# Calculated mean nearest-neighbour distance and density of crystals with the spinel structure that contain oxygen

For 9 crystals with the spinel structure that contain oxygen I have computed the mean nearest-neighbour distance and density with PET-OMat-S+D3(BJ), using UPET. The results are collected in the table below. The mean atomic mass in the table is not a result of the calculations. It follows directly from the chemical formula.

```
crystal  mean nearest-neighbour distance (Å)  density (g/cm³)  mean atomic mass (u)
Mg2SiO4                               1.7852              3.5                    20
Mg2TiO4                               1.9146              3.6                    23
ZnAl2O4                               1.9276              4.5                    26
Mg2GeO4                               1.8746              4.3                    26
MgRh2O4                               2.0185              6.2                    42
CaRh2O4                               2.0897              5.9                    44
CoRh2O4                               2.0083              7.0                    47
ZnRh2O4                               2.0188              7.1                    48
CdRh2O4                               2.0778              7.4                    55
```

By and large, mean nearest-neighbour distance and mean atomic mass move in the same direction in this table. A counterexample: CaRh2O4 (mean nearest-neighbour distance 2.0897 Å, mean atomic mass 44 u) and ZnRh2O4 (mean nearest-neighbour distance 2.0188 Å, mean atomic mass 48 u). The mean nearest-neighbour distance of CaRh2O4 is larger, yet its mean atomic mass is lower. No crystal in the table exceeds CaRh2O4 in mean nearest-neighbour distance (2.0897 Å), and none falls below Mg2SiO4 (1.7852 Å).